For 19 films that contain manganese, the following table gives the density of states near the Fermi level and maximum atomic spin moment as calculated with PBEsol in Quantum ESPRESSO.

```
crystal,crystal structure,film,DOS within 0.2 eV of the Fermi level (states/eV per atom),max. spin moment of an atom (μB)
MgMnS2(001),–,"10 Å, Mn at the surface",0.108,4.15
SrMn2P2(11-20),P-3m1,3.8 Å,0.666,2.65
MnAl2ReSn2(001),P-4m2,12.2 Å,0.410,2.72
NbMnAs2(11-20),P-3m1,5.1 Å,0.603,3.30
LaMnSi(100),P4/nmm,6.0 Å,0.968,1.80
MnAl2Co(110),P4/mmm,5.9 Å,0.877,2.95
Mn2AlW(110),Heusler,8.3 Å,0.863,1.97
MnAl2Fe(110),P4/mmm,4.0 Å,0.723,2.79
MnCoSi(001),Pnma,13.6 Å,0.813,3.26
CaMn2Ge2(100),I4/mmm,7.9 Å,0.591,2.79
MnAlGe(100),P4/nmm,9.6 Å,0.558,2.52
NbMnO4(100),I-4m2,7.8 Å,0.194,3.12
MnNi(110),CsCl type,6.1 Å,0.772,3.52
MnCoRhSi(110),–,"8 Å, Rh at the surface",0.548,3.45
MnFeNi3(100),–,"7 Å, Mn at the surface",0.892,3.44
MnPt3(111),Cu3Au type,6.7 Å,1.102,3.94
BaMn2AsP(101),–,"7 Å, As at the surface",0.786,2.74
MnCoNiSi(110),–,"8 Å, Ni at the surface",0.534,3.42
NbMnP2(10-10),P-3m1,11.3 Å,0.670,2.41
```

No crystal here goes above the density of states near the Fermi level of MnPt3(111), which is 1.102 states/eV per atom, or below that of MgMnS2(001), which is 0.108 states/eV per atom. The maximum atomic spin moment does not follow the density of states near the Fermi level in any obvious way across this set of crystals. MnAl2Co(110) and Mn2AlW(110) have nearly the same density of states near the Fermi level (0.877 states/eV per atom and 0.863 states/eV per atom), but their maximum atomic spin moment differs clearly (2.95 μB against 1.97 μB).